# Table of mean nearest-neighbour distance, density of states near the Fermi level and work function, films with (110) faces

Calculations with PBEsol in VASP 6.6.1 gave mean nearest-neighbour distance, density of states near the Fermi level and work function for 14 films with (110) faces. The results are listed below.

| crystal | crystal structure | film | mean nearest-neighbour distance (Å) | DOS within 0.2 eV of the Fermi level (states/eV per atom) | work function (eV) |
|---|---|---|---|---|---|
| Hf4NbC5(110) | I4/mmm | 9.1 Å | 2.2213 | 0.210 | 3.9 |
| Al4Co2NiPt(110) | P4/mmm | 9.9 Å | 2.4474 | 0.593 | 5.0 |
| ZrHfC2(110) | P4/mmm | 9.3 Å | 2.2670 | 0.184 | 4.1 |
| CuAu3(110) | P4/mmm | 8.1 Å | 2.6798 | 0.324 | 5.1 |
| AlNi2Pt(110) | – | 8 Å, Pt at the surface | 2.4540 | 0.776 | 5.2 |
| NiSi(110) | Pmmn | 11.0 Å | 2.3083 | 0.227 | 4.8 |
| FeSi2(110) | – | 8 Å, Fe at the surface | 2.3116 | 0.709 | 4.8 |
| AuSn(110) | CsCl type | 14.8 Å | 2.9525 | 0.444 | 4.4 |
| CuPt2W(110) | P4/mmm | 3.9 Å | 2.6019 | 0.847 | 5.1 |
| Al4CoRh2Ru(110) | P4mm | 10.4 Å | 2.4936 | 0.551 | 4.9 |
| TiAg(110) | P4/nmm | 6.1 Å | 2.7674 | 1.257 | 4.1 |
| TiTaCoRu(110) | P4mm | 4.3 Å | 2.4350 | 0.695 | 4.4 |
| Ni3Sn2Sb2(110) | C2/m | 11.4 Å | 2.5214 | 0.479 | 4.5 |
| YAl(110) | CsCl type | 7.6 Å | 3.0872 | 1.099 | 3.7 |

AlNi2Pt(110) has the largest work function in the table, 5.2 eV. The smallest work function belongs to YAl(110), with 3.7 eV. The density of states near the Fermi level and the work function show no clear relation in this table. The crystals that contain platinum number 3. Their work function is 5.1 eV on average, against 4.4 eV for the others.